Calculations with MACE-MPA-0 in MACE were carried out for 10 films with (100) faces that contain phosphorus. The resulting surface energy and mean nearest-neighbour distance are summarized in the table.

| crystal | crystal structure | film | surface energy (J/m²) | mean nearest-neighbour distance (Å) |
|---|---|---|---|---|
| CoP(100) | Pnma | 5.0 Å | 2.1 | 2.2298 |
| TaNbP2(100) | Imm2 | 6.6 Å | 2.1 | 2.4847 |
| Mo2AsP(100) | Pmn2_1 | 8.3 Å | 1.8 | 2.4322 |
| ThNi2P2(100) | P4/nmm | 4.1 Å | 1.1 | 2.3890 |
| Al2GaP2N(100) | I-4m2 | 7.3 Å | 0.8 | 2.1043 |
| Al4GaP5(100) | I-4m2 | 7.8 Å | 0.8 | 2.3365 |
| Al4InAs2P3(100) | Imm2 | 6.0 Å | 0.7 | 2.3878 |
| AlIn4SbP4(100) | I-4 | 9.3 Å | 0.7 | 2.5100 |
| CaGeBP(100) | P4/nmm | 4.0 Å | 0.6 | 2.1608 |
| Ag3PSe4(100) | Pmn2_1 | 11.8 Å | 0.2 | 2.3840 |

No clear relation between surface energy and mean nearest-neighbour distance is apparent in this table. The mean nearest-neighbour distance is largest for AlIn4SbP4(100) (2.5100 Å) and smallest for Al2GaP2N(100) (2.1043 Å).